We calculate the effective hole mass, effective electron mass and mean nearest-neighbour distance of 8 crystals with the cubic perovskite structure with PBE, using VASP, and collect the results in the table below.

```
crystal,hole mass (mₑ),electron mass (mₑ),mean nearest-neighbour distance (Å)
CsSnBr3,0.07,0.1,3.190
RbSnBr3,0.07,0.1,3.176
CsPbCl3,0.22,0.3,3.095
RbSnCl3,0.10,0.2,3.028
LuYO3,0.62,0.6,2.263
LaScO3,0.74,0.9,2.207
TaAgO3,1.70,0.3,2.163
AgNbO3,1.63,0.4,2.160
```

- Among the crystals, CsSnBr3 reaches the largest mean nearest-neighbour distance with 3.190 Å, while AgNbO3 shows the smallest mean nearest-neighbour distance with 2.160 Å.
- Crystals with a larger mean nearest-neighbour distance mostly have a smaller effective hole mass.
- A comparison of CsPbCl3 and RbSnCl3 runs against this tendency. CsPbCl3 has the larger mean nearest-neighbour distance of the two (3.095 Å against 3.028 Å), while its effective hole mass (0.22 mₑ) is larger than that of RbSnCl3 (0.10 mₑ).